## Fermi velocity, density of states near the Fermi level, basal-plane Drude plasma energy and lattice parameter a, crystals of space group P3m1 that contain molybdenum

The table lists Fermi velocity, density of states near the Fermi level, basal-plane Drude plasma energy and lattice parameter a for 11 crystals of space group P3m1 that contain molybdenum, calculated with PBEsol in VASP.

| crystal | mean Fermi velocity (×10⁵ m/s) | DOS within 0.2 eV of the Fermi level (states/eV per atom) | basal-plane Drude plasma energy (eV) | a (Å) |
|---|---|---|---|---|
| Ni2RhMo | 2.59 | 1.32 | 5.478 | 2.67 |
| FeNiMo | 3.06 | 1.19 | 6.907 | 2.61 |
| Co2RhMo | 3.12 | 1.15 | 6.040 | 2.65 |
| CoNiMo | 3.06 | 1.12 | 6.455 | 2.61 |
| NiWMo | 3.47 | 1.07 | 6.859 | 2.70 |
| VMoSiC | 2.49 | 0.75 | 3.787 | 2.86 |
| TiMoC | 2.08 | 0.64 | 2.319 | 2.99 |
| TiMoSi | 3.11 | 0.63 | 3.769 | 3.09 |
| NbMoN | 5.50 | 0.60 | 6.033 | 3.09 |
| TiMoN | 4.99 | 0.40 | 4.781 | 2.99 |
| ZrMoN | 5.67 | 0.31 | 4.367 | 3.15 |

Of all entries, FeNiMo has the highest basal-plane Drude plasma energy, 6.907 eV, and TiMoC the lowest basal-plane Drude plasma energy, 2.319 eV. A higher basal-plane Drude plasma energy generally goes with a smaller lattice parameter a here, though not in every case. Compare NbMoN and VMoSiC. NbMoN has a higher basal-plane Drude plasma energy (6.033 eV vs 3.787 eV), but its lattice parameter a is larger: 3.09 Å vs 2.86 Å. ZrMoN is another exception: its basal-plane Drude plasma energy is higher than that of TiMoC (4.367 eV against 2.319 eV), yet its lattice parameter a is larger (3.15 Å against 2.99 Å). Basal-plane Drude plasma energy averages 3.623 eV over the 3 crystals that contain titanium and 5.741 eV over the remaining ones.